Here are 8 crystals of space group Ima2, and for each one we've got the formation energy and band gap, computed with PBE using GPAW.

```
crystal     formation energy (eV/atom)  band gap (eV)
MgSnP2                          -0.031          0.000
RbNaGeAs2                       -0.318          0.734
KNaGeAs2                        -0.332          0.694
CsNaGeAs2                       -0.332          0.766
Sn2TeS3                         -0.277          0.000
Li2AlGaGe2                      -0.270          0.000
BaCeNCl3                        -2.030          1.373
ZnSnN2                           0.117          0.000
```

Band gap and formation energy mostly pull in opposite directions in this table. RbNaGeAs2 and KNaGeAs2 don't follow the trend. The band gap of RbNaGeAs2 is 0.734 eV, that of KNaGeAs2 0.694 eV, yet RbNaGeAs2 has the higher formation energy: -0.318 eV/atom against -0.332 eV/atom.